This table gives the formation energies of 6 crystals of space group I4mm that contain nitrogen as calculated with PBEsol in Quantum ESPRESSO. The column of mean atomic mass comes from the formula, not from the calculations. It should be kept in mind that some of these crystals exist only on paper, and calculations like these do not show whether they can be made.

| crystal | formation energy (eV/atom) | mean atomic mass (u) |
|---|---|---|
| Ba4Pd8Sb4PN3 | −0.313 | 98.04 |
| YSc2In2N5 | −1.096 | 47.85 |
| YSc2Ga2N5 | −1.170 | 38.83 |
| Hf2NbCN2 | −1.446 | 81.65 |
| YSc2Al2N5 | −1.543 | 30.28 |
| YSc3GaN5 | −1.586 | 36.35 |

As a rule, where the formation energy is higher, the mean atomic mass is higher too. The tendency does not hold for YSc2In2N5 compared with Hf2NbCN2. With −1.096 eV/atom its formation energy is higher than the −1.446 eV/atom of Hf2NbCN2, while its mean atomic mass of 47.85 u is lower than 81.65 u. Moving one element down its group gives the series YSc2Al2N5 −1.543 eV/atom, YSc2Ga2N5 −1.170 eV/atom, YSc2In2N5 −1.096 eV/atom, and the formation energy rises throughout. Of all crystals in the table, Ba4Pd8Sb4PN3 has the highest formation energy, at −0.313 eV/atom, and YSc3GaN5 the lowest, at −1.586 eV/atom.